### Ionisation energy and electron affinity computed for films that contain zinc

The table lists ionisation energy and electron affinity for 7 films that contain zinc, calculated with rSCAN in GPAW 26.7.0. The crystal structures had been relaxed with PBEsol before these calculations.

| crystal | crystal structure | film | ionisation energy (eV) | electron affinity (eV) |
|---|---|---|---|---|
| ZnO(001) | rock salt | 6.4 Å | 5.298 | 4.0 |
| Zn3Te2S(11-20) | P3m1 | 6.2 Å | 5.722 | 3.7 |
| KZnBi(100) | P4/nmm | 4.7 Å | 2.915 | 2.8 |
| Zn3Se2S(100) | Cmc2_1 | 17.6 Å | 6.172 | 3.7 |
| Zn5Si5Te2C5S3(11-20) | – | 8 Å, Te at the surface | 4.695 | 3.9 |
| ZnHgSeS(11-20) | P3m1 | 8.0 Å | 5.947 | 4.3 |
| ZnSnAs2(110) | I-42d | 6.2 Å | 5.143 | 5.0 |

The electron affinity and the ionisation energy do not follow each other in any clear way here.